Crystals of space group Pmm2: maximum zone-centre phonon frequency without LO shift and minimum optical phonon frequency

We calculated maximum zone-centre phonon frequency without LO shift and minimum optical phonon frequency for 10 crystals of space group Pmm2. The method was GFN1-xTB. The program was tblite. The results are listed below. Unlike the other columns, the mean atomic mass needs no calculation. It is fixed by the formula.

```
crystal     max. phonon at Γ, no LO shift (cm⁻¹)  min. optical phonon at Γ (cm⁻¹)  mean atomic mass (u)
Al3GaSbAs3                                 373.9                           -38.52                  62.1
Al5InP6                                    400.5                            58.36                  36.3
VWMo2S8                                    432.6                            18.26                  56.9
Si5Ge2SnC4                                 703.1                            69.85                  37.7
InB7P4N4                                  1128.4                          -230.64                  23.2
GaB3AsN3                                  1165.7                          -139.94                  27.4
AlB3PN3                                   1194.5                          -243.19                  16.6
GaB7P4N4                                  1204.3                          -251.34                  20.3
AlB7P4N4                                  1214.8                          -261.56                  17.7
B3SbN4                                    1606.2                          -127.40                  26.3
```

Where the mean atomic mass is higher, the maximum zone-centre phonon frequency without LO shift is usually lower. B3SbN4 and AlB3PN3 are one exception to this. The mean atomic mass of B3SbN4 is higher (26.3 u against 16.6 u). Its maximum zone-centre phonon frequency without LO shift is higher (1606.2 cm⁻¹ against 1194.5 cm⁻¹). In AlB7P4N4 1214.8 cm⁻¹, GaB7P4N4 1204.3 cm⁻¹, InB7P4N4 1128.4 cm⁻¹, one element goes down its group of the periodic table. The maximum zone-centre phonon frequency without LO shift decreases steadily along the series. The maximum zone-centre phonon frequency without LO shift ranges from 373.9 cm⁻¹ for Al3GaSbAs3 to 1606.2 cm⁻¹ for B3SbN4. In the phonon table, imaginary frequencies are listed with a minus sign. Any entry of this kind means the structure is not stable in this form.